Mean nearest-neighbour distance and band gap of crystals of space group C2 that contain germanium, calculated values

Here are the calculated mean nearest-neighbour distance and band gap for 9 crystals of space group C2 that contain germanium, obtained with PBEsol in VASP.

| crystal | mean nearest-neighbour distance (Å) | band gap (eV) |
|---|---|---|
| ZrWSi2Ge2 | 2.584 | 0.0 |
| HfWSi2Ge2 | 2.576 | 0.0 |
| Ti3TaSi4Ge4 | 2.544 | 0.0 |
| TiWSi2Ge2 | 2.542 | 0.0 |
| Ti2WSi5Ge | 2.534 | 0.0 |
| GeSnTe2S2 | 2.390 | 0.4 |
| Si3Ge3P8 | 2.283 | 0.0 |
| SiGe2Sn3N8 | 1.846 | 0.8 |
| ZrSiGe2O8 | 1.714 | 4.4 |

In most cases, the crystal with the larger band gap has the smaller mean nearest-neighbour distance. GeSnTe2S2 and Si3Ge3P8 go against this. The band gap of GeSnTe2S2 is larger (0.4 eV against 0.0 eV), but its mean nearest-neighbour distance is larger (2.390 Å against 2.283 Å). Of the crystals in the table, ZrWSi2Ge2 has the largest mean nearest-neighbour distance, 2.584 Å, and ZrSiGe2O8 the smallest mean nearest-neighbour distance, 1.714 Å. Along TiWSi2Ge2 2.542 Å, ZrWSi2Ge2 2.584 Å, HfWSi2Ge2 2.576 Å, where only one element moves down a group, the mean nearest-neighbour distance does not change in one direction. Measured band gaps are usually larger than those calculated with PBEsol. Calculations of this kind do not show whether all of these crystals can be made, and some of them exist only on paper.